**Crystals that contain germanium: minimum direct gaps**

We calculated the minimum direct gaps of 11 crystals that contain germanium. The method was HSE03, and the program was VASP. All calculations start from structures that PBEsol had already relaxed. The mean atomic mass is not a calculated result. It follows directly from the chemical formula.

```json
[
  {"crystal": "HfNiGe (half-Heusler)", "mean atomic mass (u)": 103, "minimum direct gap (eV)": 1.504},
  {"crystal": "SiGe3 (P-4m2)", "mean atomic mass (u)": 61, "minimum direct gap (eV)": 0.953},
  {"crystal": "BaAlGeH (P3m1)", "mean atomic mass (u)": 59, "minimum direct gap (eV)": 1.579},
  {"crystal": "Si3Ge5 (P3m1)", "mean atomic mass (u)": 56, "minimum direct gap (eV)": 0.809},
  {"crystal": "HfGeO4 (P-4m2)", "mean atomic mass (u)": 53, "minimum direct gap (eV)": 2.340},
  {"crystal": "Si3Ge (P-4m2)", "mean atomic mass (u)": 39, "minimum direct gap (eV)": 1.085},
  {"crystal": "Ge3N4 (P6_3/m)", "mean atomic mass (u)": 39, "minimum direct gap (eV)": 3.251},
  {"crystal": "ZrTiGe2O6 (Pmm2)", "mean atomic mass (u)": 38, "minimum direct gap (eV)": 2.997},
  {"crystal": "GeO2 (I4_1/amd)", "mean atomic mass (u)": 35, "minimum direct gap (eV)": 4.606},
  {"crystal": "TiGe2O6 (C2)", "mean atomic mass (u)": 32, "minimum direct gap (eV)": 5.793},
  {"crystal": "Si4GeSnN8 (Pm)", "mean atomic mass (u)": 30, "minimum direct gap (eV)": 4.142}
]
```

Of all crystals listed, TiGe2O6 has the largest minimum direct gap (5.793 eV). Si3Ge5 has the smallest minimum direct gap (0.809 eV). Mean atomic mass and minimum direct gap tend to move in opposite directions. Where the mean atomic mass is higher, the minimum direct gap is usually smaller. The trend does not hold for HfNiGe and Si3Ge5. HfNiGe has a higher mean atomic mass than Si3Ge5 (103 u and 56 u). Its minimum direct gap of 1.504 eV is still larger than the 0.809 eV of Si3Ge5. Of the crystals listed, 4 contain oxygen. These have a mean minimum direct gap of 3.934 eV, compared with 1.903 eV for the remainder.